### Results for tin vacancies: density of states near the Fermi level, maximum shift of a host atom and outward shift of the neighbours

The table lists the density of states near the Fermi level, maximum shift of a host atom and outward shift of the neighbours of 10 tin vacancies, which I calculated with PBEsol in VASP 6.6.1.

| crystal | crystal structure | defect | DOS within 0.4 eV of the Fermi level (states/eV per atom) | max. shift of a host atom (Å) | mean outward shift of neighbours (Å) |
|---|---|---|---|---|---|
| Co3Sn2S2 | R-3m | Sn vacancy (6-fold site), cell of 27 atoms | 0.55 | 0.16 | 0.147 |
| GaSnTe2 | P4/mmm | Sn vacancy, cell of 31 atoms | 0.48 | 0.05 | −0.032 |
| LaSn3 | Cu3Au type | Sn vacancy, cell of 31 atoms | 0.54 | 0.07 | −0.037 |
| ZnAg6Sn | Pmm2 | Sn vacancy, cell of 31 atoms | 0.29 | 0.07 | −0.056 |
| Ni3Sn | Cu3Au type | Sn vacancy, cell of 31 atoms | 1.11 | 0.07 | −0.073 |
| InAg2Sn | P4/mmm | Sn vacancy, cell of 31 atoms | 0.34 | 0.30 | −0.118 |
| Si3Sn | C2/m | Sn vacancy, cell of 31 atoms | 0.18 | 0.93 | −0.431 |
| Si3GeSn2 | P3m1 | Sn vacancy (site 2 of 2), cell of 23 atoms | 0.28 | 0.59 | −0.510 |
| Sn | diamond | Sn vacancy, cell of 31 atoms | 0.34 | 0.66 | −0.656 |
| SiSn | R3m | Sn vacancy (site 2 of 5), cell of 29 atoms | 0.24 | 2.51 | −0.797 |

At the top of the range in outward shift of the neighbours is the Sn vacancy in Co3Sn2S2 with 0.147 Å, at the bottom the Sn vacancy in SiSn with −0.797 Å. In general, where the maximum shift of a host atom is larger, the outward shift of the neighbours tends to be smaller.

One exception is the Sn vacancy in Co3Sn2S2: its maximum shift of a host atom is larger than that of the Sn vacancy in LaSn3 (0.16 Å against 0.07 Å), yet its outward shift of the neighbours is larger (0.147 Å against −0.037 Å). The 3 crystals that contain silicon have a mean outward shift of the neighbours of −0.579 Å, the others one of −0.118 Å.